Listed here are 15 crystals of space group P4/mmm together with their effective hole mass and minimum direct gap. The calculations used PBE as implemented in CP2K. Only the mean atomic mass is not calculated. It is fixed by the formula.

| crystal | hole mass (mₑ) | minimum direct gap (eV) | mean atomic mass (u) |
|---|---|---|---|
| Tl2SnPbI6 | 0.1 | 0.8 | 149.6 |
| Rb2SnPbI6 | 0.1 | 0.8 | 125.8 |
| Rb2SnPbBr6 | 0.1 | 1.0 | 97.6 |
| CsRbAu2 | 0.2 | 1.8 | 153.1 |
| TaAlSn2O6 | 0.4 | 1.3 | 54.1 |
| NbGaPb2O6 | 0.5 | 1.3 | 67.3 |
| Tl5ICl4 | 0.8 | 2.4 | 129.1 |
| LaLuGa2O6 | 0.8 | 3.2 | 54.9 |
| Ba3Ti2SnO9 | 1.2 | 1.9 | 51.4 |
| Na6IBrO2 | 1.4 | 1.9 | 37.7 |
| KYZr2O6 | 1.6 | 3.0 | 40.6 |
| Sr3HfSn2O9 | 1.7 | 2.0 | 54.9 |
| KYSn2O6 | 2.0 | 1.6 | 46.1 |
| CdPbF4 | 2.4 | 3.5 | 65.9 |
| CaPbF4 | 2.4 | 4.7 | 53.9 |

Crystals with a larger minimum direct gap mostly have a larger effective hole mass as well. LaLuGa2O6 and KYSn2O6 go against this: LaLuGa2O6 has the larger minimum direct gap of the two (3.2 eV against 1.6 eV), yet its effective hole mass is smaller, 0.8 mₑ against 2.0 mₑ. The mean minimum direct gap is 1.3 eV among the 7 crystals that contain tin and 2.7 eV among the others.